### Calculated values of degree of spin polarisation near the Fermi level, net spin moment per atom and density of states near the Fermi level for crystals of space group Pm-3m that contain carbon

For 6 crystals of space group Pm-3m that contain carbon, the table gives the degree of spin polarisation near the Fermi level, net spin moment per atom and density of states near the Fermi level as we calculate them with PBEsol, using GPAW. These calculations start from structures that we relax beforehand with PBE. The formula alone gives the mean atomic mass, so this column is not a calculated result.

| crystal | degree of spin polarisation (%) | net moment per atom (μB) | DOS within 0.2 eV of the Fermi level (states/eV per atom) | mean atomic mass (u) |
|---|---|---|---|---|
| MgCo3C | 51.32 | 0.19 | 0.75 | 42.6 |
| ZnCo3C | 53.71 | 0.20 | 0.83 | 50.8 |
| Co3SnC | 15.69 | 0.32 | 0.81 | 61.5 |
| LiCo3C | 81.25 | 0.41 | 1.03 | 39.1 |
| Mn3GaC | 38.90 | 0.80 | 0.74 | 49.3 |
| Fe4C | 75.63 | 1.59 | 1.04 | 47.1 |

As a tendency, the table pairs a higher degree of spin polarisation near the Fermi level with a higher density of states near the Fermi level. The tendency does not hold for MgCo3C and Co3SnC. Although MgCo3C has the higher degree of spin polarisation near the Fermi level of the two, 51.32 % against 15.69 %, its density of states near the Fermi level of 0.75 states/eV per atom is lower than the 0.81 states/eV per atom of Co3SnC. LiCo3C has the highest degree of spin polarisation near the Fermi level in the table, 81.25 %, and Co3SnC has the lowest degree of spin polarisation near the Fermi level, 15.69 %.